Here you find 6 crystals of space group I4mm with their effective electron mass and band gap, each calculated with PBEsol in ABINIT.

```
crystal      electron mass (mₑ)  band gap (eV)
YScGaN3                     0.3            0.6
Ba4I2BrClF4                 0.5            4.3
HfSnPb2O6                   0.3            2.4
TiSnPb2O6                   0.3            2.4
ZrHfPb2O6                   0.3            2.2
Ca4SbPO                     0.2            1.1
```

You can see a tendency for the band gap to be larger where the effective electron mass is larger. YScGaN3 does not fit this tendency: its effective electron mass is larger than that of Ca4SbPO (0.3 mₑ against 0.2 mₑ), yet its band gap is smaller, 0.6 eV against 1.1 eV. Of all entries, Ba4I2BrClF4 shows the largest band gap (4.3 eV) and YScGaN3 the smallest (0.6 eV).